Mean nearest-neighbour distance, band gap and formation energy in a set of crystals of space group Imma

For 7 crystals of space group Imma we calculated the mean nearest-neighbour distance, band gap and formation energy with PBE, using the unnamed plane-wave code, and the results are collected in the following table. Note for the mean atomic mass: it comes from the formula alone, not from the calculations.

| crystal | mean atomic mass (u) | mean nearest-neighbour distance (Å) | band gap (eV) | formation energy (eV/atom) |
|---|---|---|---|---|
| Sn2SeS | 87 | 2.956 | 0.000 | −0.4197 |
| Cd2AgCCl | 76 | 2.460 | 1.022 | 0.2694 |
| MoSnS4 | 57 | 2.449 | 0.000 | −0.4287 |
| ZnCrAlS4 | 39 | 2.370 | 0.864 | −0.9078 |
| ZrHf3N2 | 109 | 2.242 | 0.000 | −1.2051 |
| SrHfO3 | 63 | 2.181 | 4.034 | −3.3278 |
| ScZnGaO4 | 35 | 2.027 | 2.573 | −2.2965 |

Crystals with a higher formation energy mostly have a larger mean nearest-neighbour distance as well. Not every pair fits. Cd2AgCCl has a formation energy of 0.2694 eV/atom and Sn2SeS one of −0.4197 eV/atom, so the formation energy of Cd2AgCCl is higher, but the mean nearest-neighbour distance of Cd2AgCCl is smaller: 2.460 Å, compared with 2.956 Å for Sn2SeS. Of the crystals in the table, Sn2SeS has the largest mean nearest-neighbour distance, at 2.956 Å, and ScZnGaO4 has the smallest mean nearest-neighbour distance, at 2.027 Å.